The density, lattice parameter a and band gap of 9 crystals of space group Fd-3m are given below. Each value is a calculated result. The calculations used TPSS in VASP 6.6.1.

```json
[
  {"crystal": "Ge3N4", "density (g/cm³)": 6.283, "a (Å)": 8.34, "band gap (eV)": 1.806},
  {"crystal": "SiO2", "density (g/cm³)": 1.932, "a (Å)": 7.45, "band gap (eV)": 5.759},
  {"crystal": "Hf3N4", "density (g/cm³)": 10.583, "a (Å)": 9.06, "band gap (eV)": 0.949},
  {"crystal": "LiAl", "density (g/cm³)": 1.791, "a (Å)": 6.31, "band gap (eV)": 0.000},
  {"crystal": "CO2", "density (g/cm³)": 2.283, "a (Å)": 6.35, "band gap (eV)": 3.958},
  {"crystal": "Sn3N4", "density (g/cm³)": 7.261, "a (Å)": 9.10, "band gap (eV)": 0.356},
  {"crystal": "SnO2", "density (g/cm³)": 2.807, "a (Å)": 8.93, "band gap (eV)": 1.515},
  {"crystal": "Nb", "density (g/cm³)": 8.281, "a (Å)": 7.65, "band gap (eV)": 0.000},
  {"crystal": "GeO2", "density (g/cm³)": 2.759, "a (Å)": 7.96, "band gap (eV)": 3.064}
]
```

Of all crystals here, Sn3N4 has the largest lattice parameter a. Its value is 9.10 Å. The smallest lattice parameter a is that of LiAl, at 6.31 Å. Crystals with a higher density mostly have a larger lattice parameter a as well. This is a tendency, not a strict rule. An exception: Nb has a density of 8.281 g/cm³, above the 2.807 g/cm³ of SnO2. Its lattice parameter a, 7.65 Å, is smaller than the 8.93 Å of SnO2.